# Computed density and mean nearest-neighbour distance for crystals of space group Pmmm that contain tungsten

Here we collect the density and mean nearest-neighbour distance of 8 crystals of space group Pmmm that contain tungsten. Every value was calculated with PET-OMAD-S, using UPET.

| crystal | density (g/cm³) | mean nearest-neighbour distance (Å) |
|---|---|---|
| TiTaW2 | 15.425 | 2.75 |
| HfWSiGe | 11.907 | 2.63 |
| NbWMo6 | 11.331 | 2.72 |
| Hf3WO8 | 11.287 | 2.15 |
| NbWMo2Ge8 | 9.617 | 2.68 |
| Al5W3 | 9.523 | 2.66 |
| HfTiW2O8 | 8.825 | 2.00 |
| WSn3O8 | 7.625 | 2.03 |

The mean nearest-neighbour distance ranges from 2.00 Å for HfTiW2O8 up to 2.75 Å for TiTaW2. On the whole, crystals with a larger mean nearest-neighbour distance also have a higher density, though not every pair follows this. Not all crystals follow this pattern. The mean nearest-neighbour distance is larger for NbWMo2Ge8 (2.68 Å) than for HfWSiGe (2.63 Å), whereas the density of NbWMo2Ge8 (9.617 g/cm³) is lower than that of HfWSiGe (11.907 g/cm³). With mean nearest-neighbour distance values of 2.75 Å and 2.72 Å, TiTaW2 and NbWMo6 are hard to tell apart, but their density of 15.425 g/cm³ and 11.331 g/cm³ sets them clearly apart.